# Log entry: ionisation energy, electron affinity and minimum direct gap of single layers

The table holds 13 single layers with their ionisation energy, electron affinity and minimum direct gap, all calculated with HSE06@PBE using GPAW 26.7.0. Before these runs, the structures were relaxed with r2SCAN.

```
crystal  ionisation energy (eV)  electron affinity (eV)  minimum direct gap (eV)
HgCl2                     8.645                     4.8                     3.82
MgGeBr6                   7.937                     5.2                     2.77
CdGeBr6                   7.778                     5.2                     2.63
CaI2                      7.358                     2.2                     5.71
HgI2                      6.818                     4.0                     2.82
Zr2SeS3                   6.624                     4.8                     1.91
KI                        6.446                     1.5                     4.96
PbAsSe                    6.109                     4.8                     1.43
ZrHfSe4                   6.069                     4.7                     1.46
NbS2I2                    5.834                     3.5                     2.43
Tl2S                      5.024                     3.1                     2.11
PbS                       4.866                     2.6                     2.32
ZrI2                      4.202                     3.4                     0.88
```

The minimum direct gap and the ionisation energy tend to rise together in this table, although a few rows break the pattern. I note KI as an exception. Against CdGeBr6, it has the larger minimum direct gap (4.96 eV against 2.63 eV), while its ionisation energy is lower (6.446 eV against 7.778 eV). There is one more case of this kind. Although the minimum direct gap of PbS (2.32 eV) is larger than that of PbAsSe (1.43 eV), the ionisation energy of PbS is lower, 4.866 eV compared with 6.109 eV for PbAsSe. Mean ionisation energy: 5.587 eV over the 4 crystals that contain sulfur, 6.818 eV over all others. HgCl2 has the highest ionisation energy in the table (8.645 eV), and ZrI2 has the lowest ionisation energy (4.202 eV).